Calculations with PET-OMat-S in UPET provided the change in volume per atom and distance to the site's neighbours of the 9 point defects in crystals that contain silicon in the table.

```
crystal    crystal structure                      defect  change in volume (%)  mean distance to neighbours (Å)
Si4SnC5                  R3m                       20% N                  −0.7                           1.9198
Si3SnC4                 Amm2   N-doped, cell of 32 atoms                  −1.0                           1.9896
HfSiO4              I4_1/amd                     12.5% V                  −0.9                           2.1523
Co2NiSi6               P-3m1                      25% Fe                   0.4                           2.3220
ScInSi2O7                 C2  Cd-doped, cell of 44 atoms                   1.0                           2.3530
Si3Ge                  P-6m2                     1.85% P                  −0.2                           2.4037
Ti2SiGe                P-6m2                    12.5% As                   0.0                           2.6082
SiGe                   P-6m2                      25% In                   7.4                           2.6726
Ti3TaSi4                Pmmm                      25% As                   3.4                           2.8456
```

- In general, the distance to the site's neighbours is larger where the change in volume per atom is larger.
- An exception is Co2NiSi6 with 25% Fe: its change in volume per atom is larger than that of Si3Ge with 1.85% P (0.4 % against −0.2 %), yet its distance to the site's neighbours is smaller (2.3220 Å against 2.4037 Å).
- Of the crystals in the table, SiGe with 25% In has the largest change in volume per atom (7.4 %) and N-doped Si3SnC4 the smallest change in volume per atom (−1.0 %).